## Films that contain nitrogen: calculated work function and surface energy

Listed below are the calculated work function and surface energy of 8 films that contain nitrogen. All values come from PBEsol calculations carried out in Quantum ESPRESSO.

| crystal | crystal structure | film | work function (eV) | surface energy (J/m²) |
|---|---|---|---|---|
| VW2CN2(010) | Amm2 | 7.1 Å | 4.6 | 3.074 |
| Ta2NbN3(010) | Amm2 | 5.9 Å | 4.3 | 3.305 |
| WN2(11-20) | P6_3/mmc | 5.8 Å | 4.1 | 3.638 |
| Hf5NbN6(100) | C2/m | 4.7 Å | 3.7 | 3.015 |
| ZrTiN2(11-20) | P-6m2 | 4.6 Å | 3.5 | 2.774 |
| Sc4InN5(100) | C2/m | 18.4 Å | 3.4 | 3.305 |
| ZrHfTiN3(010) | Imm2 | 4.4 Å | 2.7 | 1.624 |
| Ca2N(11-20) | R-3m | 8.9 Å | 2.4 | 0.901 |

As a general tendency, the work function is larger where the surface energy is higher. One exception concerns WN2(11-20) and VW2CN2(010). The surface energy is higher for WN2(11-20) (3.638 J/m²) than for VW2CN2(010) (3.074 J/m²), while the work function of WN2(11-20), at 4.1 eV, is smaller than that of VW2CN2(010), at 4.6 eV. The work function is largest for VW2CN2(010), at 4.6 eV, and smallest for Ca2N(11-20), at 2.4 eV.